I ran MS2 calculations in VASP for 8 crystals of two elements. The table gives their band gaps. I took structures that had already been relaxed with r2SCAN+D3(BJ). The mean atomic mass is not a result of the calculations. It follows from the formula.

```
crystal  structure  band gap (eV)  mean atomic mass (u)
MoSe2     P6_3/mmc           0.97                 84.63
TiO2           R3m           0.85                 26.62
WO2            R3m           1.09                 71.95
WTe2        Pmn2_1           0.00                146.35
GaS         P6_3mc           1.86                 50.89
NbSe2     P6_3/mmc           0.00                 83.62
HfSe2    CdI2 type           0.64                112.14
HfTe2    CdI2 type           0.00                144.56
```

With 84.63 u and 83.62 u, MoSe2 and NbSe2 are close in mean atomic mass. In band gap they are not, at 0.97 eV against 0.00 eV. Mean atomic mass and band gap mostly move in opposite directions. Where the mean atomic mass is higher, the band gap is usually smaller. WO2 is one case that doesn't fit. Its mean atomic mass of 71.95 u is higher than the 26.62 u of TiO2. Its band gap of 1.09 eV is larger than the 0.85 eV of TiO2. Another exception is HfSe2 compared with NbSe2. HfSe2 has the higher mean atomic mass, at 112.14 u against 83.62 u. Its band gap is nonetheless larger, at 0.64 eV against 0.00 eV for NbSe2.